Below are 8 films with (11-20) faces with their minimum direct gap and electron affinity. All values were calculated with HSE06 using VASP. These calculations start from structures that were relaxed with PBEsol beforehand.

```json
[
  {"crystal": "VGaC2(11-20)", "crystal structure": "P6_3mc", "film": "6.6 Å", "minimum direct gap (eV)": 1.378, "electron affinity (eV)": 3.7},
  {"crystal": "TiSiC2(11-20)", "crystal structure": "P3m1", "film": "6.5 Å", "minimum direct gap (eV)": 1.679, "electron affinity (eV)": 3.0},
  {"crystal": "In2AsP(11-20)", "crystal structure": "R3m", "film": "8.4 Å", "minimum direct gap (eV)": 1.776, "electron affinity (eV)": 3.7},
  {"crystal": "CdSiCS(11-20)", "crystal structure": "P3m1", "film": "10.0 Å", "minimum direct gap (eV)": 1.984, "electron affinity (eV)": 3.6},
  {"crystal": "MgS2(11-20)", "crystal structure": "R-3m", "film": "7.9 Å", "minimum direct gap (eV)": 2.405, "electron affinity (eV)": 3.6},
  {"crystal": "AlGa2As3(11-20)", "crystal structure": "P3m1", "film": "4.0 Å", "minimum direct gap (eV)": 2.510, "electron affinity (eV)": 3.4},
  {"crystal": "CdPb3S4(11-20)", "crystal structure": "R-3m", "film": "4.1 Å", "minimum direct gap (eV)": 2.886, "electron affinity (eV)": 2.7},
  {"crystal": "Al2PN(11-20)", "crystal structure": "R3m", "film": "3.5 Å", "minimum direct gap (eV)": 3.722, "electron affinity (eV)": 2.9}
]
```

On the whole, a larger minimum direct gap goes along with a smaller electron affinity in this table. MgS2(11-20) and TiSiC2(11-20) go against the trend. With 2.405 eV against 1.679 eV, MgS2(11-20) has the larger minimum direct gap, yet its electron affinity of 3.6 eV is larger than the 3.0 eV of TiSiC2(11-20).